Calculations with SevenNet-l3i5 in SevenNet give the elastic constant C11, elastic constant C44 and minimum optical phonon frequency of the 18 crystals of space group I-4m2 listed in the table below.

| crystal | C11 (GPa) | C44 (GPa) | min. optical phonon at Γ (cm⁻¹) |
|---|---|---|---|
| BeHg2Te2Se | 68.12 | 20 | 23.5 |
| MgCd2Se2S | 74.84 | 23 | 51.0 |
| BeCd2Se2S | 82.92 | 24 | 43.8 |
| Ge4Sn | 83.30 | 21 | 38.0 |
| Al5Sb3As2 | 83.66 | 26 | 48.9 |
| In3As2P | 85.15 | 30 | 54.1 |
| Zn5TeS4 | 99.70 | 32 | 44.5 |
| AlCuAg2 | 106.35 | 16 | 88.2 |
| TiTaO4 | 116.72 | 33 | 97.8 |
| Al3As2P | 128.68 | 46 | 94.1 |
| TiIrO4 | 143.37 | 26 | 62.0 |
| HfTiNiSi2 | 156.29 | 48 | 69.0 |
| HfVNiSi2 | 188.87 | 69 | 116.8 |
| Zr2TiSiO8 | 327.80 | 47 | 115.7 |
| MnCoB2 | 351.39 | 92 | 114.0 |
| ScTaO4 | 363.42 | 31 | 108.5 |
| YTaSi2O8 | 378.78 | 83 | 118.8 |
| WMoC | 496.83 | 63 | 92.5 |

As a broad tendency, the crystals with the higher minimum optical phonon frequency are also those with the higher elastic constant C11, but the tendency admits exceptions. HfVNiSi2 is an exception: its minimum optical phonon frequency is higher than that of WMoC (116.8 cm⁻¹ against 92.5 cm⁻¹), yet its elastic constant C11 is lower, 188.87 GPa against 496.83 GPa.